Volume per atom, minimum optical phonon frequency, elastic constant C12 and formation energy of crystals of four elements

Calculated volume per atom, minimum optical phonon frequency, elastic constant C12 and formation energy for 8 crystals of four elements (PET-OMat-S, UPET).

```
crystal,volume per atom (Å³),min. optical phonon at Γ (cm⁻¹),C12 (GPa),formation energy (eV/atom)
NbSiCN (R3m),9.72,151.9,349.3,-0.202
ZrHfTiN3 (I4mm),11.29,136.9,199.3,-1.780
ZrNb4AlN6 (P3m1),10.82,79.6,171.8,-1.090
Hf2Ge2PI (P4mm),20.08,72.7,61.9,-0.529
ZnCuTeS (R3m),22.55,50.6,56.4,-0.282
MgScBiSb (P4/nmm),25.32,48.8,49.8,-0.379
AlIn2BAs4 (P3m1),24.06,35.0,42.9,0.013
ZnPb3Se3S (R3m),32.79,10.6,19.6,-0.463
```

Range of elastic constant C12: from 19.6 GPa for ZnPb3Se3S up to 349.3 GPa for NbSiCN. Sorted by elastic constant C12, the crystals stand in exactly the same order as sorted by minimum optical phonon frequency, without exception. Whether every crystal here can be made is not something these calculations show. Some are purely on paper.